## Numerical results for point defects in crystals that contain oxygen: gap between filled and empty levels and maximum atomic spin moment

Calculations with r2SCAN+rVV10 in VASP gave the gap between filled and empty levels and maximum atomic spin moment of 8 point defects in crystals that contain oxygen, which the table reports. The crystal structures were relaxed beforehand with PBEsol.

```json
[
  {"crystal": "ZrTiO4", "crystal structure": "Pmc2_1", "defect": "6.25% P", "gap between filled and empty levels (eV)": 1.2, "max. spin moment of an atom (μB)": 0.354},
  {"crystal": "Al2O3", "crystal structure": "R-3c", "defect": "Ge-doped, cell of 40 atoms", "gap between filled and empty levels (eV)": 0.6, "max. spin moment of an atom (μB)": 0.359},
  {"crystal": "NaRhO2", "crystal structure": "R-3m", "defect": "Pt-doped, +0.75% biaxial strain in the (0001) plane, cell of 28 atoms", "gap between filled and empty levels (eV)": 0.0, "max. spin moment of an atom (μB)": 0.554},
  {"crystal": "GeO2", "crystal structure": "P4_2/mnm", "defect": "N-doped, cell of 24 atoms", "gap between filled and empty levels (eV)": 1.6, "max. spin moment of an atom (μB)": 0.622},
  {"crystal": "K2NiO2", "crystal structure": "I4/mmm", "defect": "K vacancy, −1% biaxial strain in the (001) plane, cell of 24 atoms", "gap between filled and empty levels (eV)": 0.0, "max. spin moment of an atom (μB)": 1.368},
  {"crystal": "MnNiO3", "crystal structure": "R-3", "defect": "Ni vacancy, cell of 39 atoms", "gap between filled and empty levels (eV)": 0.0, "max. spin moment of an atom (μB)": 2.703},
  {"crystal": "Cr2O3", "crystal structure": "R-3c", "defect": "Cr vacancy, cell of 39 atoms", "gap between filled and empty levels (eV)": 0.3, "max. spin moment of an atom (μB)": 2.779},
  {"crystal": "MnH2O2", "crystal structure": "–", "defect": "O vacancy, sheet, cell of 34 atoms", "gap between filled and empty levels (eV)": 0.8, "max. spin moment of an atom (μB)": 4.567}
]
```

No consistent trend connects the gap between filled and empty levels with the maximum atomic spin moment here.